Below are density and lattice parameter a of 7 crystals with the cubic Laves structure that contain copper. None of the values is measured. They were computed in VASP with PBE. The formula determines the mean atomic mass. No calculation was involved.

| crystal | density (g/cm³) | mean atomic mass (u) | a (Å) |
|---|---|---|---|
| Ni2Cu | 8.5 | 60.31 | 6.55 |
| CuRu2 | 9.9 | 88.56 | 7.10 |
| Cu2Os | 14.2 | 105.77 | 6.68 |
| Cu2Pt | 13.6 | 107.39 | 6.79 |
| Cu2Au | 12.9 | 108.02 | 6.94 |
| Cs2Cu | 2.6 | 109.79 | 11.91 |
| Ta2Cu | 12.8 | 141.82 | 7.62 |

Sorting by lattice parameter a roughly sorts by mean atomic mass too. The crystals with a larger lattice parameter a mostly show a higher mean atomic mass. Compare CuRu2 with Cu2Pt. The lattice parameter a of CuRu2 is larger, at 7.10 Å against 6.79 Å. The mean atomic mass of CuRu2 is lower, at 88.56 u against 107.39 u. This breaks the trend. For lattice parameter a, Cs2Cu leads with 11.91 Å. Ni2Cu comes last with 6.55 Å.